This table covers 19 crystals of space group Pa-3. Listed are density and volume per atom, calculated at the PBEsol level with VASP. The mean atomic mass needs no calculation. It is fixed by the formula.

```
crystal  mean atomic mass (u)  density (g/cm³)  volume per atom (Å³)
MgN2O6                  16.48              2.3                 11.99
ScHO2                   19.49              3.7                  8.73
AlN                     20.49              3.4                 10.01
MgF2                    20.77              3.4                 10.05
P2C                     24.65              3.5                 11.55
LuHO2                   51.99              8.6                 10.03
PdP2                    56.12              6.1                 15.39
AuHO2                   57.49             10.3                  9.28
SnS2                    60.94              4.9                 20.84
HgO2                    77.53              9.3                 13.85
MoAs2                   81.93              6.9                 19.73
PdAs2                   85.42              7.9                 17.88
RhSe2                   86.95              8.1                 17.92
SiSb2                   90.54              6.2                 24.34
CoTe2                  104.71              8.7                 19.90
ZrTe2                  115.47              6.5                 29.32
HgSe2                  119.51              7.9                 25.17
BaSb2                  126.95              4.8                 44.11
ReTe2                  147.14             10.8                 22.65
```

BaSb2 has the largest volume per atom, 44.11 Å³, and ScHO2 the smallest, 8.73 Å³. Mean atomic mass generally follows volume per atom: crystals whose volume per atom is larger mostly have a higher mean atomic mass. MgN2O6 and AuHO2 do not fit this pattern. Volume per atom is larger for MgN2O6 (11.99 Å³ against 9.28 Å³), while its mean atomic mass is lower (16.48 u against 57.49 u).